Results for crystals of two elements: Debye temperature, Young's modulus, Poisson's ratio and Fermi velocity

This table gives calculated values of the Debye temperature, Young's modulus, Poisson's ratio and Fermi velocity for 12 crystals of two elements. All calculations were carried out with PBEsol in VASP.

| crystal | structure | elastic Debye temperature (K) | Young's modulus (GPa) | Poisson's ratio | mean Fermi velocity (×10⁵ m/s) |
|---|---|---|---|---|---|
| Au3Pd | P-6m2 | 191.9 | 103.7 | 0.4041 | 8.13 |
| NiPd3 | Cu3Au type | 342.7 | 185.8 | 0.3483 | 2.67 |
| MnAl2 | fluorite | 376.5 | 80.1 | 0.3356 | 4.37 |
| NbAl | Cmmm | 458.7 | 193.1 | 0.2922 | 5.41 |
| TcO3 | ReO3 type | 722.2 | 312.7 | 0.2741 | 7.74 |
| CoRh | Cmcm | 442.6 | 269.9 | 0.3066 | 2.07 |
| AlNi | C2/m | 525.4 | 201.5 | 0.2956 | 4.92 |
| VB | rock salt | 828.6 | 378.5 | 0.2463 | 4.42 |
| CaGe2 | I4/mmm | 246.2 | 53.8 | 0.3392 | 8.94 |
| LaCd | CsCl type | 174.4 | 49.6 | 0.3360 | 3.29 |
| NbAs | WC type | 465.1 | 266.8 | 0.2453 | 3.39 |
| PtSn | CsCl type | 77.6 | 15.2 | 0.4823 | 7.25 |

Crystals with a higher Debye temperature tend to have a higher Young's modulus as well, although the trend is not perfect. Compare AlNi with CoRh: AlNi has the higher Debye temperature (525.4 K against 442.6 K) but the lower Young's modulus (201.5 GPa against 269.9 GPa). At the top of the range for Young's modulus is VB, with 378.5 GPa. At the bottom is PtSn, with 15.2 GPa.